**Computed surface energy, work function and mean nearest-neighbour distance of films that contain palladium**

The table lists surface energy, work function and mean nearest-neighbour distance for 9 films that contain palladium, all calculated with PBEsol in Quantum ESPRESSO 7.5.

| crystal | crystal structure | film | surface energy (J/m²) | work function (eV) | mean nearest-neighbour distance (Å) |
|---|---|---|---|---|---|
| AuPd(001) | P2/m | 4.6 Å | 1.4 | 5.49 | 2.7906 |
| PdSeS(100) | Pca2_1 | 11.4 Å | 0.8 | 5.14 | 2.2673 |
| Cu3Pd(111) | Cu3Au type | 10.6 Å | 1.6 | 5.01 | 2.5554 |
| PdSe2(001) | Pa-3 | 9.4 Å | 0.4 | 4.82 | 2.4507 |
| NiPdSi2(010) | Pmn2_1 | 10.7 Å | 1.9 | 4.79 | 2.3287 |
| PdSi(001) | P2_13 | 4.8 Å | 0.8 | 4.75 | 2.4603 |
| Pd3P(010) | Pnma | 11.1 Å | 1.5 | 4.55 | 2.3066 |
| NiPdGe2(010) | Pmc2_1 | 6.0 Å | 1.7 | 4.31 | 2.4106 |
| Sr2AlPd2(100) | Fdd2 | 5.1 Å | 1.0 | 2.89 | 2.6828 |

Across these crystals, the surface energy showed no clear dependence on the work function. Of the crystals listed, NiPdSi2(010) had the highest surface energy, 1.9 J/m², and PdSe2(001) the lowest surface energy, 0.4 J/m². Although NiPdSi2(010) and PdSi(001) were close in work function (4.79 eV, 4.75 eV), their surface energy was not: 1.9 J/m² for NiPdSi2(010), 0.8 J/m² for PdSi(001).